Crystals of three elements and their calculated maximum zone-centre phonon frequency without LO shift and bulk modulus

The table below lists the maximum zone-centre phonon frequency without LO shift and bulk modulus of 13 crystals of three elements, which we calculate with MACE-MPA-0+D3(BJ) in MACE.

```
crystal   structure  max. phonon at Γ, no LO shift (cm⁻¹)  bulk modulus (GPa)
HfCdCl6          R3                                   312                  13
Sn3Se4S2       P3m1                                   305                  31
Sb2Te2Se         Pm                                   183                  33
Ge2AsP           Cm                                   319                  51
WMo3S8         Imm2                                   485                  74
CaPbO3          R-3                                   544                 114
MgTiO3         C2/m                                   847                 157
Zr3GeO8        C222                                   772                 161
AlGa2N3        Imm2                                   703                 171
Y3Sc4N7        R-3m                                   626                 194
MgGeN2         R-3m                                   642                 195
Ce3TiO8        C2/m                                   571                 204
SiGe5N8        R-3m                                   836                 218
```

SiGe5N8 has the highest bulk modulus in the table, 218 GPa, and HfCdCl6 has the lowest, 13 GPa. Where the bulk modulus is higher, the maximum zone-centre phonon frequency without LO shift is mostly higher too. An exception is Ce3TiO8: its bulk modulus of 204 GPa is higher than that of MgTiO3 (157 GPa), while its maximum zone-centre phonon frequency without LO shift of 571 cm⁻¹ is lower than that of MgTiO3 (847 cm⁻¹). The 4 crystals that contain nitrogen have a mean bulk modulus of 194 GPa, the others a mean of 93 GPa.